For this exercise we calculated the density of states near the Fermi level and substitution energy of 12 point defects in crystals that contain molybdenum with r2SCAN, using VASP 6.6.1, and collected the results in the table.

```
crystal   crystal structure                      defect  DOS within 0.4 eV of the Fermi level (states/eV per atom)  substitution energy (eV)
TiMo              CsCl type  Zr-doped, cell of 32 atoms                                                       1.47                       0.3
TiNb2Mo3             P4/mmm  Cr-doped, cell of 24 atoms                                                       0.98                       0.9
PtMo3                 Pm-3n  Cu-doped, cell of 32 atoms                                                       0.92                       0.9
Nb4WMo3              P4/mmm  Ta-doped, cell of 32 atoms                                                       0.74                       0.3
Ir3Mo              P6_3/mmc  Cu-doped, cell of 24 atoms                                                       0.62                       1.0
NbMoN2                P-6m2   W-doped, cell of 36 atoms                                                       0.55                       0.4
WMo3N4                   Cm   V-doped, cell of 32 atoms                                                       0.38                      -1.8
WMoN2                Pmc2_1  Ti-doped, cell of 32 atoms                                                       0.37                      -2.5
MoN                  P6_3mc  Re-doped, cell of 32 atoms                                                       0.35                       1.5
HfMoN2                P-6m2  Zr-doped, cell of 36 atoms                                                       0.26                       0.1
MoSi2                I4/mmm   V-doped, cell of 27 atoms                                                       0.19                       0.3
Mo3Si5Ge               Fmm2  Sb-doped, cell of 27 atoms                                                       0.16                       2.3
```

The substitution energy is highest for Sb-doped Mo3Si5Ge, at 2.3 eV, and lowest for Ti-doped WMoN2, at -2.5 eV. We looked for a link between the density of states near the Fermi level and the substitution energy in this table and found none that is clear.

We treat the defects as neutral, and the defect energies are given for exchange of atoms with the pure elements.